What follows is a table of Young's modulus and formation energy for 15 crystals of two elements, computed with MACE-MPA-0 in MACE 0.3.16.

| crystal | structure | Young's modulus (GPa) | formation energy (eV/atom) |
|---|---|---|---|
| NbSi2 | I4/mmm | 252.2 | -0.465 |
| Cu5W | R-3c | 143.5 | 0.319 |
| WN | wurtzite | 219.1 | -0.164 |
| NbGe2 | Pnma | 241.6 | -0.286 |
| Nb3W4 | C2/m | 261.9 | -0.057 |
| PdTe2 | Pa-3 | 60.1 | -0.338 |
| Y2S3 | Pbcn | 66.7 | -2.053 |
| CdTe | rock salt | 49.8 | -0.314 |
| AlFe | CsCl type | 223.0 | -0.324 |
| V7Co | I4/mmm | 149.7 | -0.067 |
| NiCu3 | Cu3Au type | 143.9 | 0.013 |
| Ni2Cu3 | C2/m | 162.6 | 0.014 |
| NbW4 | R-3m | 352.2 | -0.050 |
| Ta6Co7 | R-3m | 207.3 | -0.235 |
| TaC | P6_3/mmc | 188.5 | -0.459 |

There's no obvious connection between Young's modulus and formation energy in these numbers. Splitting the table, the 3 crystals that contain copper average 0.115 eV/atom in formation energy, and the others -0.401 eV/atom. For Y2S3 the formation energy is -2.053 eV/atom, the lowest in the set, whereas Cu5W reaches 0.319 eV/atom, the highest.